The following densities of 18 crystals of space group P-6m2 come from calculations I ran in the unnamed code with PBEsol. The mean atomic mass needs no calculation. I derived it from the formula of each crystal.

| crystal | mean atomic mass (u) | density (g/cm³) |
|---|---|---|
| Ag2AuSn | 132.85 | 11.752 |
| TaWMoN3 | 83.79 | 13.632 |
| K2ZnPbAs2 | 83.44 | 4.493 |
| HfGaAs2F | 83.41 | 6.856 |
| Zn4Se3S | 66.31 | 5.032 |
| LiTaNCl | 59.34 | 7.432 |
| AlWC2 | 58.71 | 8.518 |
| Zr3HfNb4N8 | 58.49 | 8.818 |
| BaSrNi2S6 | 53.47 | 4.475 |
| Fe2SiGe | 53.10 | 6.718 |
| K2ZnCdP2 | 52.99 | 3.438 |
| TiAl2Rh | 51.19 | 5.646 |
| Ca2SeS | 47.80 | 2.723 |
| Ca2BrCl3 | 44.40 | 2.155 |
| GeSnO4 | 42.56 | 2.868 |
| RbSrCO3F | 36.01 | 3.655 |
| ScAlGa2O6 | 30.74 | 4.829 |
| Al4PS3N | 27.68 | 2.748 |

- Crystals with a higher mean atomic mass mostly have a higher density as well.
- The tendency does not hold for K2ZnPbAs2 and Zr3HfNb4N8. Although K2ZnPbAs2 has the higher mean atomic mass, 83.44 u compared with 58.49 u, its density of 4.493 g/cm³ is lower than the 8.818 g/cm³ of Zr3HfNb4N8.
- I attribute the lower density of K2ZnPbAs2 to the room its atoms take up: the volume per atom is 30.84 Å³ for K2ZnPbAs2 and 11.01 Å³ for Zr3HfNb4N8. Density is the mean atomic mass over the volume per atom, so this difference outweighs the heavier atoms of K2ZnPbAs2.
- There is a further exception in my results. For K2ZnCdP2 I obtain a mean atomic mass of 52.99 u and a density of 3.438 g/cm³, whereas for ScAlGa2O6 the values are 30.74 u and 4.829 g/cm³. So K2ZnCdP2 has the higher mean atomic mass, yet its density is lower than that of ScAlGa2O6.
- The volume per atom of K2ZnCdP2 is 25.60 Å³, compared with 10.57 Å³ for ScAlGa2O6. Since density is mass per volume, this extra room more than makes up for the heavier atoms of K2ZnCdP2, and K2ZnCdP2 ends up the less dense of the two.
- Of all entries, TaWMoN3 shows the highest density (13.632 g/cm³) and Ca2BrCl3 the lowest (2.155 g/cm³).